Copper-doped crystals: substitution energy and change in volume per atom

Here are calculated substitution energy and change in volume per atom for 12 copper-doped crystals. The calculations were done with PBEsol in the unnamed plane-wave code.

| crystal | crystal structure | defect | substitution energy (eV) | change in volume (%) |
|---|---|---|---|---|
| AuPt | WC type | Cu-doped, cell of 36 atoms | −0.4 | −0.87 |
| Mg2ZnO3 | P-3m1 | Cu-doped, cell of 48 atoms | 4.9 | −0.04 |
| Mg4Pd3 | R-3 | Cu-doped, cell of 28 atoms | 1.3 | −0.09 |
| FeNi3 | Cu3Au type | Cu-doped, cell of 32 atoms | 0.4 | 0.29 |
| SrTiO3 | I4/mcm | Cu-doped, cell of 40 atoms | 9.6 | −0.60 |
| La2AgAuSb4 | P-4m2 | Cu-doped, cell of 32 atoms | 0.2 | −0.64 |
| NbN | WC type | Cu-doped, cell of 36 atoms | 3.9 | −0.55 |
| CoNi2Si6 | Immm | Cu-doped, cell of 36 atoms | 0.8 | 0.13 |
| Ir3W | P6_3/mmc | Cu-doped, cell of 24 atoms | 1.1 | −0.51 |
| FeSb3 | Im-3 | Cu-doped, cell of 32 atoms | −0.1 | 0.36 |
| CdHg4Te5 | I-4m2 | Cu-doped, cell of 30 atoms | 0.5 | −2.57 |
| NiPdSi | Amm2 | Cu-doped, cell of 27 atoms | 2.4 | −1.03 |

Knowing the substitution energy of a crystal here tells you little about its change in volume per atom. Substitution energy ranges from −0.4 eV for Cu-doped AuPt up to 9.6 eV for Cu-doped SrTiO3. The defect energies assume neutral defects and atoms taken from or given to the pure elements.